Calculated work function, maximum atomic spin moment and mean nearest-neighbour distance of films with (101) faces that contain nickel

Calculations with PBE in VASP give the work function, maximum atomic spin moment and mean nearest-neighbour distance of the 7 films with (101) faces that contain nickel collected in the table.

```
crystal         crystal structure                     film  work function (eV)  max. spin moment of an atom (μB)  mean nearest-neighbour distance (Å)
MnFeNi2(101)                    –   8 Å, Mn at the surface                 4.6                              3.53                               2.4783
FeNi2Pt(101)                    –   8 Å, Pt at the surface                 5.2                              2.85                               2.5045
FeNi(101)                  P4/mmm                    6.2 Å                 4.8                              2.81                               2.4825
FeNi2Ru(101)                    –   8 Å, Ru at the surface                 5.2                              2.71                               2.5076
Ni2Pd3Pt5(101)                  –  11 Å, Ni at the surface                 5.3                              0.94                               2.6790
Ni2Pd(101)                 I4/mmm                   12.9 Å                 4.7                              0.83                               2.4722
KNi2S2(101)                I4/mmm                   11.0 Å                 4.2                              0.56                               2.4164
```

As a rule, though not always, the crystals whose mean nearest-neighbour distance is larger are also those whose work function is larger. The tendency has exceptions. One is MnFeNi2(101), which has a larger mean nearest-neighbour distance than Ni2Pd(101) (2.4783 Å against 2.4722 Å) but a work function of 4.6 eV, smaller than the 4.7 eV of Ni2Pd(101). Looking down the column for work function, we find the largest value for Ni2Pd3Pt5(101) (5.3 eV) and the smallest for KNi2S2(101) (4.2 eV).